Crystals of four elements and their calculated density of states near the Fermi level, formation energy and volume per atom

Table 1 gives calculated values of density of states near the Fermi level, formation energy and volume per atom for 6 crystals of four elements. The calculations used PBEsol and were run in VASP.

| crystal | structure | DOS within 0.2 eV of the Fermi level (states/eV per atom) | formation energy (eV/atom) | volume per atom (Å³) |
|---|---|---|---|---|
| MgHfIn2Se4 | P-3m1 | 0.5 | -0.6795 | 26.4 |
| GaIn4Sb4As | R-3m | 0.6 | 0.0001 | 25.6 |
| Hf2CuAuSi4 | P-4m2 | 0.4 | -0.5131 | 15.6 |
| CoNiSiS4 | Cm | 0.5 | -0.5339 | 15.5 |
| PdPt2RuSi4 | Pm | 0.3 | -0.7316 | 14.5 |
| HfTiTa2N4 | P2/m | 0.4 | -1.5430 | 10.4 |

The data show a tendency for the density of states near the Fermi level and the volume per atom to move together. A crystal with a higher density of states near the Fermi level mostly has a larger volume per atom. A counterexample is found in GaIn4Sb4As and MgHfIn2Se4. With 0.6 states/eV per atom against 0.5 states/eV per atom, GaIn4Sb4As has the higher density of states near the Fermi level. With 25.6 Å³ against 26.4 Å³, its volume per atom is still smaller than that of MgHfIn2Se4.